# Calculated surface energy and band gap of films that contain oxygen

Below are PBEsol values of surface energy and band gap for 8 films that contain oxygen, all calculated with FLEUR.

| crystal | crystal structure | film | surface energy (J/m²) | band gap (eV) |
|---|---|---|---|---|
| CoO(001) | rock salt | 6.2 Å | 0.7 | 0.000 |
| LaO(110) | rock salt | 9.0 Å | 1.5 | 0.000 |
| Lu2O3(0001) | P-3m1 | 17.2 Å | 0.9 | 3.631 |
| MgO(110) | rock salt | 4.5 Å | 2.4 | 1.327 |
| ZrO2(001) | rutile | 8.1 Å | 1.9 | 3.027 |
| MnO(001) | rock salt | 6.5 Å | 0.6 | 0.000 |
| Mg2CdO3(110) | I4/mmm | 8.9 Å | 0.6 | 1.458 |
| CaO(001) | rock salt | 7.2 Å | 0.7 | 3.147 |

The table shows no clear relation between surface energy and band gap.